Volume per atom and density of crystals of space group P-43m that contain sulfur

For 14 crystals of space group P-43m that contain sulfur I have computed the volume per atom and density with PBE, using VASP. The results are collected in the table below. I have included the mean atomic mass for reference. It is taken from the formula, not computed.

| crystal | volume per atom (Å³) | mean atomic mass (u) | density (g/cm³) |
|---|---|---|---|
| Au4S | 20.61 | 164.0 | 13.21 |
| CdHg3S4 | 26.80 | 105.3 | 6.53 |
| Zn4S | 18.55 | 58.7 | 5.26 |
| NbWS4 | 23.90 | 67.5 | 4.69 |
| Zn3CdS4 | 21.60 | 54.6 | 4.20 |
| InCdS3O4 | 17.33 | 43.0 | 4.12 |
| Zn3CuS4 | 19.60 | 48.5 | 4.11 |
| SbS4 | 22.57 | 50.0 | 3.68 |
| Be3CdS4 | 17.13 | 33.5 | 3.24 |
| BeCdS4 | 23.24 | 41.6 | 2.97 |
| Mg4CdS3 | 25.78 | 38.2 | 2.46 |
| Be3S5 | 16.84 | 23.4 | 2.31 |
| MgBe3S4 | 16.50 | 22.4 | 2.26 |
| Be4S | 11.56 | 13.6 | 1.96 |

A higher mean atomic mass goes, in most cases, with a larger volume per atom. A counterexample: Zn4S (mean atomic mass 58.7 u, volume per atom 18.55 Å³) and Mg4CdS3 (mean atomic mass 38.2 u, volume per atom 25.78 Å³). The mean atomic mass of Zn4S is higher, yet its volume per atom is smaller.

A further exception concerns Au4S and BeCdS4: Au4S has the higher mean atomic mass (164.0 u against 41.6 u), yet its volume per atom of 20.61 Å³ is smaller than the 23.24 Å³ of BeCdS4. The mean volume per atom is 17.05 Å³ for the 5 crystals that contain beryllium and 21.86 Å³ for all the others. Of the crystals in the table, CdHg3S4 has the largest volume per atom, 26.80 Å³, and Be4S the smallest, 11.56 Å³.